# Density and lattice parameter a in crystals of space group Pmm2 that contain arsenic, calculated values

PBE+D3 calculations in CP2K 2026.2 supply the density and lattice parameter a for the 14 crystals of space group Pmm2 that contain arsenic of this table. The column of mean atomic mass is taken from the formula of each crystal.

| crystal | density (g/cm³) | a (Å) | mean atomic mass (u) |
|---|---|---|---|
| AlGaIn2As2P2 | 4.54 | 4.0903 | 67.27 |
| GaIn3As3N | 5.68 | 4.0781 | 81.62 |
| GaIn3SbAs3 | 5.41 | 4.3473 | 95.09 |
| AlInBiAs | 5.76 | 4.3834 | 106.43 |
| AlInAsN | 5.15 | 3.2248 | 57.68 |
| AlGaIn2AsP3 | 4.30 | 4.0728 | 61.77 |
| Al2In4Sb3As3 | 5.04 | 4.3923 | 91.94 |
| AlGaIn2As4 | 4.98 | 4.1917 | 78.25 |
| Al2B2AsN3 | 2.86 | 3.0206 | 24.07 |
| LuGaAsP | 5.58 | 4.0936 | 87.65 |
| AlInSbAs | 4.81 | 4.3315 | 84.62 |
| GaInSbAs | 5.39 | 4.3372 | 95.31 |
| AlGaIn2As3P | 4.77 | 4.1423 | 72.76 |
| GaIn5Bi5As | 8.30 | 4.7993 | 146.97 |

Where the lattice parameter a is larger, the mean atomic mass is usually higher as well. Al2In4Sb3As3 runs against this: its lattice parameter a is larger than that of GaInSbAs (4.3923 Å against 4.3372 Å), yet its mean atomic mass is lower (91.94 u against 95.31 u). A mean lattice parameter a of 3.4412 Å holds for the 3 crystals that contain nitrogen, and one of 4.2892 Å for the others.